A table of volume per atom, density and band gap for crystals that contain indium

Here we look at 8 crystals that contain indium. Their volume per atom, density and band gap, as listed below, are results of calculations with LDA, performed in VASP.

```
crystal               volume per atom (Å³)  density (g/cm³)  band gap (eV)
Ga2InSb3 (I-4m2)                    29.719            5.769          0.000
Ga2InSb2As (I-4m2)                  27.688            5.724          0.000
In2Cd (antifluorite)                25.362            7.465          0.000
AlGaInAs3 (P3m1)                    23.969            5.037          0.190
InPS4 (I-4)                         22.633            3.351          2.165
In2CdS4 (spinel)                    22.269            5.010          1.194
GaIn4CuO8 (F-43m)                   12.339            6.926          0.000
Sc3In2N5 (Immm)                     11.484            6.283          0.899
```

It is useful to divide the table into two groups. For the 4 crystals that contain gallium, the mean band gap is 0.048 eV. For the other crystals it is 1.065 eV. There is a general tendency for the density to be lower where the band gap is larger. Not every crystal fits this picture. For Sc3In2N5 the band gap is 0.899 eV, which is larger than the 0.000 eV of Ga2InSb2As, but for Ga2InSb2As the density is 5.724 g/cm³, and that of Sc3In2N5, 6.283 g/cm³, is higher. As a rule, the band gaps obtained with LDA fall below the measured ones.